# Table: band gap, electron affinity and ionisation energy for films with (100) faces

All values below come from HSE06 calculations in VASP and give the band gap, electron affinity and ionisation energy of 16 films with (100) faces. The geometries are those relaxed beforehand with PBEsol.

\begin{tabular}{lrrrrr}
\hline
crystal & crystal structure & film & band gap (eV) & electron affinity (eV) & ionisation energy (eV) \\
\hline
GaIn2As3(100) & I-4m2 & 6.3 Å & 0.81 & 4.431 & 5.24 \\
Te5Se(100) & C2 & 11.8 Å & 1.08 & 4.356 & 5.43 \\
In3SbAsP(100) & Imm2 & 10.9 Å & 1.19 & 3.841 & 5.03 \\
Sc2GeTe4(100) & I-4m2 & 5.8 Å & 1.31 & 3.849 & 5.16 \\
Al2GaAs3(100) & I-4m2 & 10.0 Å & 1.38 & 4.269 & 5.65 \\
BaTe3(100) & P-42\_1m & 7.9 Å & 1.73 & 3.958 & 5.69 \\
Y2TeO2(100) & I4/mmm & 3.9 Å & 2.03 & 2.936 & 4.97 \\
YAgTe2(100) & P-42\_1m & 6.9 Å & 2.04 & 3.791 & 5.83 \\
Al6AsP4N(100) & – & 8 Å, N at the surface & 2.10 & 3.670 & 5.77 \\
Ta2FeO6(100) & P4\_2/mnm & 4.8 Å & 2.13 & 4.501 & 6.63 \\
In3As2P(100) & Imm2 & 4.3 Å & 2.27 & 3.315 & 5.58 \\
CdPbS2(100) & Pmn2\_1 & 7.7 Å & 2.41 & 3.279 & 5.69 \\
SnO2(100) & rutile & 11.9 Å & 2.95 & 6.224 & 9.17 \\
TiO2(100) & P4\_2/mnm & 11.5 Å & 3.60 & 5.068 & 8.67 \\
GeO2(100) & rutile & 4.4 Å & 4.25 & 5.645 & 9.89 \\
LaTaSi2O8(100) & I-4m2 & 6.9 Å & 4.73 & 3.602 & 8.34 \\
\hline
\end{tabular}

Of all entries, LaTaSi2O8(100) has the largest band gap, 4.73 eV, and GaIn2As3(100) the smallest, 0.81 eV. Across the table, ionisation energies and band gaps mostly rise together. Compare Te5Se(100) with Y2TeO2(100): the ionisation energy of Te5Se(100) is higher at 5.43 eV (against 4.97 eV), but its band gap of 1.08 eV is smaller than the 2.03 eV of Y2TeO2(100). Splitting the table gives a mean band gap of 3.28 eV for the 6 crystals that contain oxygen and 1.63 eV for the rest.